### Calculated mean nearest-neighbour distance, lattice parameter b and lattice parameter c for crystals of space group Pm that contain silicon

For 7 crystals of space group Pm that contain silicon, mean nearest-neighbour distance, lattice parameter b and lattice parameter c were calculated with r2SCAN+SOC in the unnamed plane-wave code. The table sums up what came out.

| crystal | mean nearest-neighbour distance (Å) | b (Å) | c (Å) |
|---|---|---|---|
| Si5SnN8 | 1.75 | 2.99 | 7.854 |
| SiGeSnN4 | 1.81 | 3.12 | 8.177 |
| HfTi2MoSi4 | 2.49 | 3.68 | 6.519 |
| HfTi2NiSi4 | 2.41 | 3.69 | 6.785 |
| HfTi2WSi4 | 2.48 | 3.70 | 6.486 |
| ZrHfTi2Si4 | 2.53 | 3.71 | 6.718 |
| Si5SnAs8 | 2.37 | 3.76 | 10.156 |

The mean nearest-neighbour distance is largest for ZrHfTi2Si4, at 2.53 Å, and smallest for Si5SnN8, at 1.75 Å. Sorting by lattice parameter c mostly sorts by mean nearest-neighbour distance in reverse: crystals with a larger lattice parameter c generally show a smaller mean nearest-neighbour distance. The trend breaks for ZrHfTi2Si4 and HfTi2WSi4. With 6.718 Å against 6.486 Å, the lattice parameter c of ZrHfTi2Si4 is larger, while its mean nearest-neighbour distance of 2.53 Å is larger than the 2.48 Å of HfTi2WSi4.